# Results on surface energy and net spin moment per atom for films that contain iron

The table below lists the surface energy and net spin moment per atom of 7 films that contain iron, as calculated with PBEsol in GPAW.

```
crystal        crystal structure   film  surface energy (J/m²)  net moment per atom (μB)
MnFeNiPd(110)               P4mm  7.6 Å                   2.07                     1.923
Fe2CoPd(001)                Cmcm  8.1 Å                   2.16                     1.980
FeGe(10-10)               P6/mmm  5.7 Å                   1.85                     0.898
FePt(110)                 P4/mmm  9.5 Å                   2.53                     1.669
FeGe2(101)                I4/mcm  7.5 Å                   1.30                     0.441
FeCoNi(100)                 C2/m  6.0 Å                   2.32                     1.678
Fe2CoNi(100)                Pmma  3.5 Å                   2.77                     2.036
```

On the whole, surface energy and net spin moment per atom move in the same direction across the table, although individual crystals depart from this. FePt(110) and MnFeNiPd(110) form an exception: the higher surface energy belongs to FePt(110) (2.53 J/m², compared with 2.07 J/m²), whereas its net spin moment per atom (1.669 μB) is smaller than that of MnFeNiPd(110) (1.923 μB). A distinction can be drawn between the 3 crystals that contain cobalt, with a mean net spin moment per atom of 1.898 μB, and the rest, with 1.233 μB.